For this exercise we computed the density of states near the Fermi level and work function of 10 films with (11-20) faces with LDA, using SIESTA 5.4.2, and collected the results in the following table. The crystal structures used here had been relaxed beforehand with PBEsol.

```
crystal	crystal structure	film	DOS within 0.2 eV of the Fermi level (states/eV per atom)	work function (eV)
AlCo(11-20)	WC type	6.8 Å	1.00	4.2
TiO(11-20)	WC type	5.6 Å	0.98	3.5
TaNbC(11-20)	P3m1	4.7 Å	0.80	3.4
ScB2(11-20)	P6/mmm	4.7 Å	0.69	3.9
BaZnGaPt(11-20)	R3m	8.8 Å	0.64	2.6
ZrHfN2(11-20)	P-6m2	9.4 Å	0.50	3.4
Co2NiSi6(11-20)	P-3m1	3.8 Å	0.49	4.7
WMoN2(11-20)	P3m1	7.3 Å	0.47	4.3
MgBi(11-20)	WC type	5.5 Å	0.46	2.9
LiTiO2(11-20)	R-3m	7.2 Å	0.25	2.7
```

A plot of the work function against the density of states near the Fermi level would show the points scattered without a clear trend. As for the work function, the two ends of the range are marked by Co2NiSi6(11-20) with 4.7 eV and by BaZnGaPt(11-20) with 2.6 eV.